For 12 crystals that contain ruthenium, density of states near the Fermi level, formation energy and mean nearest-neighbour distance were calculated with HSE06 using the unnamed code. The results are tabulated below.

| crystal | structure | DOS within 0.2 eV of the Fermi level (states/eV per atom) | formation energy (eV/atom) | mean nearest-neighbour distance (Å) |
|---|---|---|---|---|
| Ta2AlRu3 | P4/mmm | 0.52 | -0.7513 | 2.6655 |
| Al3Cu2Ru | P4/mmm | 0.14 | -0.5278 | 2.5631 |
| CuRuMo2 | Cmmm | 0.48 | 0.2131 | 2.6683 |
| Al2Ru | Cmcm | 0.24 | -0.7876 | 2.5534 |
| Ta2CuRu | Cmmm | 0.47 | -0.1388 | 2.7416 |
| VRuGe | P-6m2 | 0.46 | -0.3135 | 2.5176 |
| Al4Co2AgRu | I4/mmm | 0.18 | -0.4226 | 2.4678 |
| Ti2AlRu3 | P4/mmm | 0.36 | -1.0065 | 2.6096 |
| Al3Ni2Ru | P-3m1 | 0.35 | -0.7647 | 2.4997 |
| Nb3Ru | Fm-3m | 0.51 | -0.2927 | 2.7708 |
| RuSe2 | rutile | 0.35 | -0.2194 | 2.4199 |
| VRu | CsCl type | 1.19 | -0.3362 | 2.5714 |

Crystals with a higher density of states near the Fermi level mostly have a larger mean nearest-neighbour distance. VRu departs from this. Its density of states near the Fermi level is higher than that of Ta2CuRu (1.19 states/eV per atom against 0.47 states/eV per atom), yet its mean nearest-neighbour distance is smaller (2.5714 Å against 2.7416 Å). RuSe2 is a further exception: its density of states near the Fermi level is higher than that of Al3Cu2Ru (0.35 states/eV per atom against 0.14 states/eV per atom), yet its mean nearest-neighbour distance is smaller (2.4199 Å against 2.5631 Å). The density of states near the Fermi level is highest for VRu, at 1.19 states/eV per atom, and lowest for Al3Cu2Ru, at 0.14 states/eV per atom.